## A data brief on nitrogen-doped crystals that contain oxygen: distance to the site's neighbours and substitution energy

The distance to the site's neighbours and substitution energy shown for the following 14 nitrogen-doped crystals that contain oxygen were obtained by calculation, with SevenNet-0 as the method and SevenNet as the code.

```
crystal    crystal structure                            defect  mean distance to neighbours (Å)  substitution energy (eV)
Al2P3H3O9             P6_3/m         N-doped, cell of 34 atoms                           1.5641                       4.6
SrRu2O6                P-31m         N-doped, cell of 27 atoms                           1.7945                       2.6
Y2Ti2O7                Fd-3m         N-doped, cell of 44 atoms                           1.8937                       4.4
Ta2O5                   Cmmm         N-doped, cell of 28 atoms                           1.8952                       4.5
SrTiO3                I4/mcm         N-doped, cell of 40 atoms                           1.8969                       4.6
Al2CuAgO4              P-6m2         N-doped, cell of 32 atoms                           1.8981                       4.4
RuO2                P4_2/mnm         N-doped, cell of 24 atoms                           1.9050                       2.9
Ba2TiNbO6             P4/mmm         N-doped, cell of 30 atoms                           1.9109                       3.0
PtIrO4               P-42_1m         N-doped, cell of 24 atoms                           1.9400                       2.7
Mg3Zn5O8                  Pm         N-doped, cell of 32 atoms                           1.9717                       4.2
Ca2PtO4                 Pbam         N-doped, cell of 28 atoms                           2.0403                       3.6
SnSO                   P2_13         N-doped, cell of 48 atoms                           2.0823                       3.4
MgSb2O6             P4_2/mnm         N-doped, cell of 36 atoms                           2.0927                       4.7
YIO                        –  N-doped, sheet, cell of 24 atoms                           2.2189                       4.2
```

The highest substitution energy in the table belongs to N-doped MgSb2O6, at 4.7 eV, and the lowest to N-doped SrRu2O6, at 2.6 eV. No clear trend links the distance to the site's neighbours to the substitution energy in the data shown.

The defects here carry no charge, and the energies assume exchange of atoms with the pure elements.